The values in the table were obtained from PBEsol calculations in VASP 6.6.1 and cover the density of states near the Fermi level and volume per atom of 14 crystals that contain calcium.

\begin{tabular}{lrr}
\hline
crystal & DOS within 0.2 eV of the Fermi level (states/eV per atom) & volume per atom (Å³) \\
\hline
CaCoCO2 (P4/mmm) & 0.68 & 10.645 \\
SrCaCu2O4 (P4/mmm) & 0.18 & 12.253 \\
CaCoNiP2 (I-4m2) & 0.72 & 13.688 \\
CaMnNiP2 (I-4m2) & 0.59 & 14.132 \\
CaRu2As2 (I4/mmm) & 0.30 & 17.719 \\
CaMo2As2 (I4/mmm) & 0.70 & 19.514 \\
CaAl2 (I4/mmm) & 0.46 & 21.570 \\
Ca2Si3Pb3 (P-4m2) & 0.37 & 23.161 \\
Ca2Au2Pb (P4/mbm) & 0.40 & 24.281 \\
Ca2Ge (P6\_3/mmc) & 0.09 & 25.627 \\
CaAg (Cmcm) & 0.58 & 25.893 \\
CaIn2 (cubic Laves) & 0.50 & 26.268 \\
Ca3In (Fm-3m) & 0.70 & 31.233 \\
Ca3GeAs (Pm-3m) & 0.92 & 32.060 \\
\hline
\end{tabular}

The density of states near the Fermi level ranged from 0.09 states/eV per atom for Ca2Ge to 0.92 states/eV per atom for Ca3GeAs, so these two crystals had the lowest and the highest density of states near the Fermi level in the set. No clear connection between the volume per atom and the density of states near the Fermi level was found in this set. With a volume per atom of 25.627 Å³ for Ca2Ge and 25.893 Å³ for CaAg, the two crystals were close in volume per atom, yet their density of states near the Fermi level came out clearly apart, at 0.09 states/eV per atom and 0.58 states/eV per atom.